Maximum atomic spin moment, volume per atom, band gap on the k-point mesh and formation energy across crystals of space group Cmcm

Below are 14 crystals of space group Cmcm. The maximum atomic spin moment, volume per atom, band gap on the k-point mesh and formation energy shown for them are PBE+U results from VASP. Zero stands for any gap under 0.1 eV.

```
crystal    max. spin moment of an atom (μB)  volume per atom (Å³)  gap on the k-point mesh (eV)  formation energy (eV/atom)
CaVAgO4                                 0.0                  14.5                          2.10                      -2.361
V2InAgO6                                1.1                  11.2                          0.35                      -1.921
K3VSi2O7                                1.9                  14.3                          1.91                      -2.736
Tl2CoO4                                 2.6                  14.7                          0.00                      -1.074
Na4CrAuO5                               2.9                  13.7                          0.98                      -1.627
CsLiMnO3                                3.0                  16.8                          1.18                      -1.904
CsMnTlO3                                3.0                  20.4                          1.13                      -1.524
CoGe2PbO7                               3.1                  14.7                          1.52                      -1.620
KVFeO4                                  3.7                  14.4                          3.11                      -2.120
MnAg4AuO5                               3.9                  14.8                          0.33                      -0.662
Eu2Ag2Ge3                               6.7                  23.2                          0.00                      -0.444
EuGa3Co2                                6.7                  17.1                          0.00                      -0.373
LiGdF4                                  6.8                  13.2                          7.20                      -3.992
GdAl10Cu2                               7.0                  16.7                          0.00                      -0.153
```

Eu2Ag2Ge3 has the largest volume per atom here, 23.2 Å³. V2InAgO6 has the smallest, 11.2 Å³. Put the volume per atom next to the formation energy. Where the volume per atom is larger, the formation energy is mostly higher as well. Compare CsLiMnO3 with Tl2CoO4. The volume per atom is 16.8 Å³ for CsLiMnO3 and 14.7 Å³ for Tl2CoO4. The formation energy is -1.904 eV/atom for CsLiMnO3 and -1.074 eV/atom for Tl2CoO4. So here the trend breaks, since the formation energy of CsLiMnO3 is lower. Group the crystals. The 4 that contain vanadium have a mean volume per atom of 13.6 Å³. The remaining ones have a mean of 16.5 Å³. CsLiMnO3 and GdAl10Cu2 almost match in volume per atom: 16.8 Å³ against 16.7 Å³. In formation energy they differ clearly: -1.904 eV/atom against -0.153 eV/atom.